**Density of states near the Fermi level and surface energy for a set of films with (010) faces**

This table holds 12 films with (010) faces. Each row gives the density of states near the Fermi level and surface energy, calculated with PBE in CP2K 2026.2.

\begin{tabular}{lrrrr}
\hline
crystal & crystal structure & film & DOS within 0.2 eV of the Fermi level (states/eV per atom) & surface energy (J/m²) \\
\hline
W2Mo(010) & Fmmm & 11.3 Å & 0.71 & 3.2 \\
Ta2NbCN2(010) & Amm2 & 18.5 Å & 0.36 & 3.2 \\
TaW(010) & Cmmm & 13.8 Å & 0.86 & 2.8 \\
ZrHfN2(010) & C2/m & 4.8 Å & 0.65 & 2.5 \\
TiMo2(010) & Fmmm & 11.4 Å & 1.09 & 2.4 \\
VW2N3(010) & Amm2 & 5.7 Å & 0.62 & 2.2 \\
CoPdSi2(010) & P2\_1/m & 6.6 Å & 0.58 & 1.8 \\
WMoSi2Ge2(010) & Cmmm & 8.1 Å & 0.44 & 1.6 \\
Ta5WC6(010) & Cmmm & 20.1 Å & 0.36 & 1.6 \\
NiPdSiGe(010) & Pmc2\_1 & 18.2 Å & 0.39 & 1.4 \\
ZrSn2(010) & Fddd & 12.1 Å & 0.56 & 1.1 \\
LaTiSi2(010) & Pmc2\_1 & 18.9 Å & 0.81 & 1.0 \\
\hline
\end{tabular}

Group the crystals. Those that contain silicon (4 of them) average 1.4 J/m² in surface energy. The remaining ones average 2.4 J/m². The density of states near the Fermi level neither rises nor falls in any clear way with the surface energy here.